**Crystals that contain selenium and their computed formation energy, band gap, mean nearest-neighbour distance and density**

The formation energy, band gap, mean nearest-neighbour distance and density shown in the table for 16 crystals that contain selenium are not measured but computed, using r2SCAN as implemented in the unnamed code.

| crystal | structure | formation energy (eV/atom) | band gap (eV) | mean nearest-neighbour distance (Å) | density (g/cm³) |
|---|---|---|---|---|---|
| Li8Se3SO16 | P1 | -1.68 | 5.08 | 1.69 | 2.75 |
| Cu2HgSiSe2S2 | Fmm2 | -0.43 | 0.54 | 2.28 | 5.76 |
| Cu3AsSe2S2 | Cmm2 | -0.23 | 0.00 | 2.30 | 5.12 |
| Al2Ag2Se3S | C2 | -0.79 | 1.97 | 2.38 | 4.72 |
| CdCu2SiTe3Se | Cm | -0.28 | 0.66 | 2.48 | 5.71 |
| ZnCd2Se3 | Cc | -0.78 | 1.23 | 2.52 | 5.48 |
| RuTeSe | Pmn2_1 | -0.44 | 0.71 | 2.52 | 8.20 |
| Pd3Se2 | R32 | -0.32 | 0.00 | 2.54 | 8.39 |
| In5CuSe8 | F-43m | -0.64 | 0.00 | 2.60 | 5.90 |
| RbLaSeO | Pmm2 | -2.21 | 1.49 | 2.61 | 4.12 |
| ZnCd5Se6 | C2 | -0.67 | 0.55 | 2.62 | 6.17 |
| Hg6Se5S | R3 | -0.24 | 0.00 | 2.62 | 7.79 |
| Sc2Se3 | C2/m | -1.92 | 1.09 | 2.64 | 4.46 |
| Ag2SnTe2Se | Cmc2_1 | -0.19 | 0.17 | 2.69 | 5.85 |
| Al3GaHg2Se4 | Cm | -0.61 | 1.75 | 2.69 | 5.15 |
| InAgTeSe | P1 | -0.35 | 0.00 | 2.79 | 7.11 |

Crystals with a larger band gap tend to have a lower density, although this is a tendency rather than a strict rule. A counterexample is provided by RuTeSe, whose band gap of 0.71 eV is larger than the 0.00 eV of Cu3AsSe2S2, while its density (8.20 g/cm³) is nevertheless higher than the 5.12 g/cm³ of Cu3AsSe2S2.